Table of change in volume per atom, gap between filled and empty levels and distance to the site's neighbours for germanium-doped crystals

The table lists 8 germanium-doped crystals with their change in volume per atom, gap between filled and empty levels and distance to the site's neighbours. Every value comes from my GFN1-xTB calculations in tblite.

| crystal | crystal structure | defect | change in volume (%) | gap between filled and empty levels (eV) | mean distance to neighbours (Å) |
|---|---|---|---|---|---|
| Si | R-3m | Ge-doped, +1% biaxial strain in the (111) plane, cell of 32 atoms | 0.20 | 0.301 | 2.4702 |
| Si5SnC6 | P3m1 | Ge-doped, cell of 48 atoms | 0.38 | 2.015 | 1.9938 |
| Si4SnC5 | P3m1 | Ge-doped, cell of 30 atoms | 0.46 | 2.007 | 2.0304 |
| Si5PbC6 | Cm | Ge-doped, cell of 24 atoms | 0.57 | 1.704 | 2.0555 |
| Si5SnN8 | Pm | Ge-doped, cell of 28 atoms | 1.37 | 1.652 | 1.9320 |
| BP | I-4m2 | Ge-doped, +1.5% biaxial strain in the (001) plane, cell of 32 atoms | 2.35 | 0.000 | 2.3233 |
| B3AsP2 | Pmm2 | Ge-doped, cell of 24 atoms | 5.54 | 0.000 | 2.3476 |
| BN | wurtzite | Ge-doped, cell of 36 atoms | 6.17 | 0.000 | 1.9290 |

There is a loose tendency for crystals with a larger gap between filled and empty levels to have a smaller change in volume per atom. One case that goes against this is Ge-doped Si4SnC5 and Ge-doped Si: Ge-doped Si4SnC5 has the larger gap between filled and empty levels of the two (2.007 eV against 0.301 eV), yet its change in volume per atom of 0.46 % is larger than the 0.20 % of Ge-doped Si. For the 3 crystals that contain boron I get a mean gap between filled and empty levels of 0.000 eV, against 1.536 eV for all the others.